**Comparing gap between filled and empty levels and maximum atomic spin moment across point defects in crystals that contain zinc**

For 6 point defects in crystals that contain zinc, we compute the gap between filled and empty levels and maximum atomic spin moment with RPBE, using SIESTA 5.4.2, and collect the results in the table below. The crystal structures come from an earlier relaxation with PBE.

| crystal | crystal structure | defect | gap between filled and empty levels (eV) | max. spin moment of an atom (μB) |
|---|---|---|---|---|
| MgZnO2 | P3m1 | Mn-doped, cell of 36 atoms | 0.49 | 4.519 |
| HfZnFe2O6 | R3 | N-doped, cell of 40 atoms | 0.49 | 3.866 |
| MgZnSeS | Pmm2 | As-doped, cell of 32 atoms | 0.44 | 0.570 |
| ZnS | wurtzite | H interstitial, −0.5% biaxial strain in the (0001) plane, cell of 37 atoms | 0.21 | 0.328 |
| ZnCdSn2O6 | R3 | Sn vacancy (site 1 of 2), cell of 39 atoms | 0.00 | 0.525 |
| Zn3CdO4 | P3m1 | Cu-doped, cell of 32 atoms | 0.00 | 0.544 |

The maximum atomic spin moment and the gap between filled and empty levels mostly rise together: a larger maximum atomic spin moment usually comes with a larger gap between filled and empty levels. The trend breaks for Cu-doped Zn3CdO4 and the H interstitial in ZnS. Although the maximum atomic spin moment of Cu-doped Zn3CdO4 is larger (0.544 μB, compared with 0.328 μB for the H interstitial in ZnS), the gap between filled and empty levels of Cu-doped Zn3CdO4 is smaller (0.00 eV, compared with 0.21 eV).